### Table of work function, maximum atomic spin moment and surface energy for films that contain iron

For 8 films that contain iron, work function, maximum atomic spin moment and surface energy were computed using PBE in Quantum ESPRESSO, and the results are collected below.

| crystal | crystal structure | film | work function (eV) | max. spin moment of an atom (μB) | surface energy (J/m²) |
|---|---|---|---|---|---|
| FeCl2(100) | rutile | 8.9 Å | 5.683 | 3.5 | 0.01 |
| LiFeO2(001) | I4_1/amd | 6.3 Å | 4.522 | 3.4 | 0.48 |
| FeNiPt(11-20) | P3m1 | 6.7 Å | 4.636 | 3.1 | 1.96 |
| MnFeNi2(100) | I-4m2 | 3.6 Å | 4.070 | 3.8 | 1.96 |
| FeBC(10-10) | P6_3mc | 7.1 Å | 4.162 | 2.6 | 2.02 |
| FeNi(101) | P4/mmm | 12.3 Å | 4.895 | 2.9 | 2.16 |
| Fe2Ni(001) | I4/mmm | 5.6 Å | 4.677 | 2.8 | 2.51 |
| FeCoB(010) | Ima2 | 5.0 Å | 3.860 | 2.5 | 3.09 |

Between FeCl2(100) (0.01 J/m²) and FeCoB(010) (3.09 J/m²) lies the whole spread of surface energy in this table. In general, the maximum atomic spin moment falls as the surface energy rises, with a few departures. MnFeNi2(100) and LiFeO2(001) go against this: MnFeNi2(100) has the higher surface energy (1.96 J/m² against 0.48 J/m²), yet its maximum atomic spin moment is larger, 3.8 μB against 3.4 μB.